Here are the effective electron mass, maximum zone-centre phonon frequency without LO shift and formation energy for 12 crystals that contain lead. All values were calculated with r2SCAN+rVV10, using the unnamed code.

```
crystal,structure,electron mass (mₑ),"max. phonon at Γ, no LO shift (cm⁻¹)",formation energy (eV/atom)
RbPb2AsBr2,P-6m2,0.17,149.96,-1.0389
ZnPbTe2,P6_3mc,0.23,188.73,-0.4061
MgPbO3,R3c,0.29,592.04,-1.8548
ZnPbS2,P6_3mc,0.33,353.77,-0.7556
Lu2Pb2O7,C2/m,0.34,812.91,-2.1934
PbSbS2Br,C2/m,0.35,297.42,-0.6874
Cs2Pb2I3Cl3,P-4m2,0.41,219.15,-1.5459
Ba2TiPbO6,P4mm,0.42,730.66,-2.7354
CdPbI4,R-3m,0.45,139.29,-0.9817
ZrTi2Pb3O9,Cmmm,0.74,815.48,-2.6274
La2HfPbO6,R-3,1.49,668.32,-3.1931
WPbSe4,I4_1/a,3.19,303.02,-0.2954
```

Of all the crystals here, ZrTi2Pb3O9 has the highest maximum zone-centre phonon frequency without LO shift (815.48 cm⁻¹), while CdPbI4 has the lowest (139.29 cm⁻¹). Looking down the columns, the crystals with the higher maximum zone-centre phonon frequency without LO shift usually have the lower formation energy. Compare WPbSe4 and RbPb2AsBr2: the maximum zone-centre phonon frequency without LO shift is higher for WPbSe4 (303.02 cm⁻¹, against 149.96 cm⁻¹), but the formation energy is higher (-0.2954 eV/atom, against -1.0389 eV/atom). For the 5 crystals that contain oxygen, the average maximum zone-centre phonon frequency without LO shift is 723.88 cm⁻¹. For all the others it is 235.91 cm⁻¹.